# Calculated elastic constant C11 and formation energy of crystals with the antifluorite structure

The table lists elastic constant C11 and formation energy for 7 crystals with the antifluorite structure, calculated with PBE in Quantum ESPRESSO 7.5. Unlike the other quantities, the mean atomic mass requires no calculation beyond the formula.

```
crystal  C11 (GPa)  formation energy (eV/atom)  mean atomic mass (u)
Mg2Si        116.5                       −0.16                    26
Li2Se         66.6                       −1.27                    31
Ca2Si         83.2                       −0.45                    36
Sr2Si         65.6                       −0.35                    68
Li2Te         46.8                       −1.04                    47
Ba2Si         50.0                       −0.29                   101
Li2O         202.3                       −1.85                    10
```

Crystals with a higher elastic constant C11 tend to have a lower mean atomic mass. The tendency does not hold in every case. Compare Ca2Si and Li2Se: the former has the higher elastic constant C11 (83.2 GPa against 66.6 GPa), but its mean atomic mass is higher (36 u against 31 u).